For 17 crystals that contain caesium we have calculated the band gaps with r2SCAN, using VASP 6.6.1, and the results are collected in the following table. The geometry of each crystal comes from an earlier relaxation with PBEsol, which is a different method from the one used here. Unlike the other columns, the mean atomic mass is not calculated but follows from the formula alone.

| crystal | structure | band gap (eV) | mean atomic mass (u) |
|---|---|---|---|
| CsPbI3 | Pnma | 2.84 | 144.16 |
| Cs2SnPbI6 | P4/mmm | 0.71 | 135.31 |
| CsNdTe2 | R-3m | 0.00 | 133.09 |
| Cs2GeI6 | Fm-3m | 0.00 | 122.21 |
| CsRbInAgI6 | F-43m | 0.00 | 120.25 |
| CsNaPb2Br6 | P4/mmm | 1.95 | 104.97 |
| Cs2HfCdBr6 | P-3m1 | 0.00 | 103.61 |
| Cs2LiBiBr6 | P4/mmm | 0.92 | 96.12 |
| Cs2PbS3 | Cmcm | 0.77 | 94.87 |
| Cs2TiAg2Se4 | P4_2/mcm | 1.47 | 93.92 |
| CsAg2ICl2 | P2_1/m | 2.73 | 91.08 |
| CsCuICl | P4/mmm | 0.86 | 89.70 |
| CsRbTl2BrCl5 | Imm2 | 0.91 | 88.43 |
| CsMnAs | P4/nmm | 0.00 | 87.59 |
| Cs2InCuCl6 | P-3m1 | 1.44 | 65.69 |
| CsMn2P2 | I4/mmm | 0.00 | 60.95 |
| CsClO3 | Pnma | 6.07 | 43.27 |

One looks in vain here for a clear link between the mean atomic mass and the band gap. Taking the 5 crystals that contain chlorine on their own, we find a mean band gap of 2.40 eV. For the remaining crystals the mean is 0.72 eV.